## Substitution energy, distance to the site's neighbours and change in volume per atom of point defects in crystals that contain oxygen

I calculated the substitution energy, distance to the site's neighbours and change in volume per atom of 8 point defects in crystals that contain oxygen with PBE, using Quantum ESPRESSO 7.5, and the table lists the results.

| crystal | crystal structure | defect | substitution energy (eV) | mean distance to neighbours (Å) | change in volume (%) |
|---|---|---|---|---|---|
| NaLiNb2O6 | R3 | Mg-doped, cell of 40 atoms | -0.23 | 2.172 | -0.55 |
| VAl3O6 | R3 | Ti-doped, cell of 40 atoms | -1.64 | 2.004 | 0.37 |
| NbBiO4 | P2/c | Ta-doped, cell of 24 atoms | -0.57 | 2.024 | 0.37 |
| WMoO6 | P4/nmm | Nb-doped, cell of 32 atoms | -0.83 | 1.934 | 1.11 |
| Ba2HfTiO6 | P4/mmm | Sc-doped, cell of 40 atoms | 1.20 | 2.125 | 1.78 |
| MgZnO2 | Ama2 | In-doped, cell of 32 atoms | 1.07 | 2.118 | 2.65 |
| YCrO4 | I4_1/a | La-doped, cell of 24 atoms | 0.20 | 2.492 | 3.35 |
| AlGaO3 | R-3 | Sn-doped, cell of 40 atoms | 6.18 | 2.139 | 4.14 |

Of the crystals listed, Sn-doped AlGaO3 has the largest change in volume per atom, 4.14 %, and Mg-doped NaLiNb2O6 the smallest, -0.55 %. Where one crystal has a higher substitution energy than another, its change in volume per atom is usually larger too. The change in volume per atom of Mg-doped NaLiNb2O6 is smaller than that of Nb-doped WMoO6 (-0.55 % against 1.11 %), even though Mg-doped NaLiNb2O6 has the higher substitution energy (-0.23 eV against -0.83 eV). Sc-doped Ba2HfTiO6 and La-doped YCrO4 depart from the tendency as well. Although Sc-doped Ba2HfTiO6 has the higher substitution energy of the two (1.20 eV versus 0.20 eV), its change in volume per atom (1.78 %) is smaller than that of La-doped YCrO4 (3.35 %).

Each defect is neutral, and its energy is given for exchange of atoms with the pure elements.